For each of 10 crystals of space group R-3 that contain bromine, the table gives band gap and lattice parameter a. The values come from calculations with PBEsol, carried out in VASP. PBEsol usually underestimates band gaps relative to measurement.

```
crystal,band gap (eV),a (Å)
TiZnBr6,1.04,6.3704
ZrZnBr6,1.81,6.5168
LiNbBr6,1.21,6.5169
ZnSnBr6,0.85,6.5339
LiBiBr6,0.00,6.6338
NaBrF6,3.59,7.3923
KBrF6,3.89,7.5670
RbBrF6,3.99,7.7078
CsBrF6,4.03,7.9192
LiBrF6,3.74,8.7530
```

A larger band gap mostly goes with a larger lattice parameter a in this set. The tendency does not hold in every case. Compare ZrZnBr6 and LiBiBr6: the former has the larger band gap (1.81 eV against 0.00 eV), but its lattice parameter a is smaller (6.5168 Å against 6.6338 Å). The largest lattice parameter a in the table belongs to LiBrF6 (8.7530 Å), the smallest lattice parameter a to TiZnBr6 (6.3704 Å). Along the series LiBrF6 8.7530 Å, NaBrF6 7.3923 Å, KBrF6 7.5670 Å, RbBrF6 7.7078 Å, CsBrF6 7.9192 Å, the lattice parameter a does not change monotonically down the group. Averaged over the 5 crystals that contain fluorine, the lattice parameter a is 7.8679 Å. Over the others it is 6.5144 Å.